### Crystals that contain carbon: density, mean nearest-neighbour distance and formation energy

The table lists density, mean nearest-neighbour distance and formation energy for 9 crystals that contain carbon, calculated with PBE in the unnamed code. Mean atomic mass is not a calculated result. It follows from the formula.

| crystal | structure | density (g/cm³) | mean nearest-neighbour distance (Å) | formation energy (eV/atom) | mean atomic mass (u) |
|---|---|---|---|---|---|
| Zr2NbC3 | P-3m1 | 6.951 | 2.30 | −0.84 | 51.9 |
| TiVC2 | R-3m | 5.356 | 2.11 | −0.71 | 30.7 |
| Nb2V2CN3 | Cm | 7.054 | 2.06 | −0.87 | 42.7 |
| Ta3AlC2 | P6_3/mmc | 12.299 | 2.31 | −0.63 | 99.0 |
| Ti3C2 | P6_3/mmc | 4.491 | 2.09 | −0.76 | 33.5 |
| Zr5C2N3 | R-3m | 6.928 | 2.31 | −1.45 | 52.2 |
| Li2Pd3C8S | R-3m | 3.321 | 1.87 | 1.46 | 32.9 |
| Zr2CN | C2/m | 6.869 | 2.31 | −1.38 | 52.1 |
| MoC2 | P6_222 | 7.559 | 2.14 | 1.18 | 40.0 |

Similar mean nearest-neighbour distance, different mean atomic mass: Zr2NbC3 at 2.30 Å and 51.9 u, Ta3AlC2 at 2.31 Å and 99.0 u. Mean atomic mass tends to be higher where mean nearest-neighbour distance is larger. TiVC2 and Nb2V2CN3 go against this: TiVC2 has the larger mean nearest-neighbour distance (2.11 Å against 2.06 Å) but the lower mean atomic mass (30.7 u against 42.7 u).